## Table: minimum direct gaps of crystals of three elements

The following 15 crystals of three elements were calculated with SCAN in VASP. The table gives their minimum direct gaps. Before the present calculations, each structure was relaxed with HSE06. No calculation is needed for the mean atomic mass, which is fixed by the formula.

```
crystal   structure  mean atomic mass (u)  minimum direct gap (eV)
SnSiO4        F-43m                 35.13                     3.75
GaCuSe2       I-42d                 72.80                     0.44
Pb3TeSe2       P2/m                151.19                     0.41
Nb2MoO8        Cmm2                 37.25                     2.15
ZrCdO3          R-3                 50.33                     3.85
NbTlF8         Amm2                 44.93                     2.76
TiSiO4        F-43m                 23.32                     4.90
Mg2PN3       Cmc2_1                 20.27                     5.03
Sc2ZnO4         R3m                 31.33                     3.46
Ba2HfSe4     I4/mmm                109.86                     0.98
HfPb2Se4     I4/mmm                129.82                     0.65
SiPbO4        F-43m                 49.88                     1.71
HfSiO4        F-43m                 45.10                     5.29
AlSiP3         Pnma                 29.60                     1.53
TaZn2N3      Cmc2_1                 58.96                     2.76
```

As a rule, the minimum direct gap falls as the mean atomic mass rises, although individual crystals deviate. Compare ZrCdO3 and AlSiP3: the mean atomic mass is 50.33 u for ZrCdO3 and 29.60 u for AlSiP3, so ZrCdO3 has the higher mean atomic mass. Its minimum direct gap is nevertheless larger, at 3.85 eV against 1.53 eV.

The 4 crystals that contain selenium have a mean minimum direct gap of 0.62 eV, against 3.38 eV for the others. Despite a similar mean atomic mass of 44.93 u for NbTlF8 and 45.10 u for HfSiO4, the two differ in minimum direct gap: 2.76 eV against 5.29 eV. Of the crystals in the table, HfSiO4 has the largest minimum direct gap, at 5.29 eV, and Pb3TeSe2 has the smallest minimum direct gap, at 0.41 eV.